The table below lists the maximum gap near the Fermi level, change in volume per atom and substitution energy of 8 point defects in crystals that contain oxygen, all calculated with PBEsol in VASP 6.6.1.

```
crystal     crystal structure                                                                defect  max. gap near the Fermi level (eV)  change in volume (%)  substitution energy (eV)
Ba2AlSbO6               Fm-3m                                            Cd-doped, cell of 40 atoms                                1.63                 4.863                     6.774
Mg7ZnO8                  P2/m                                             F-doped, cell of 32 atoms                                3.20                 3.227                     2.242
Ca6PtO8                 Fm-3m                                             S-doped, cell of 60 atoms                                1.82                 2.460                     4.014
Al2SiO5                  Pnnm                                            Zn-doped, cell of 32 atoms                                4.53                 1.636                     5.992
Al2O3                    R-3c                                             N-doped, cell of 40 atoms                                4.50                 0.648                     5.562
ZnO                 rock salt                                            Al-doped, cell of 32 atoms                                0.71                 0.520                    -2.446
Lu2O3                   P-3m1  Sc-doped, −1.5% biaxial strain in the (0001) plane, cell of 30 atoms                                3.83                -0.324                     0.022
Mg3ZnGe2O8               R-3m                                            Si-doped, cell of 28 atoms                                2.58                -1.612                    -2.945
```

The substitution energy and the change in volume per atom tend to rise together: where the substitution energy is higher, the change in volume per atom is usually larger too. Zn-doped Al2SiO5 and F-doped Mg7ZnO8 go against this tendency. Zn-doped Al2SiO5 has the higher substitution energy (5.992 eV against 2.242 eV), yet its change in volume per atom is smaller: 1.636 % against 3.227 %. Of all the crystals in the table, Cd-doped Ba2AlSbO6 has the largest change in volume per atom, 4.863 %, and Si-doped Mg3ZnGe2O8 the smallest, -1.612 %.

Each defect is neutral, and its energy is calculated for atoms exchanged with the pure elements.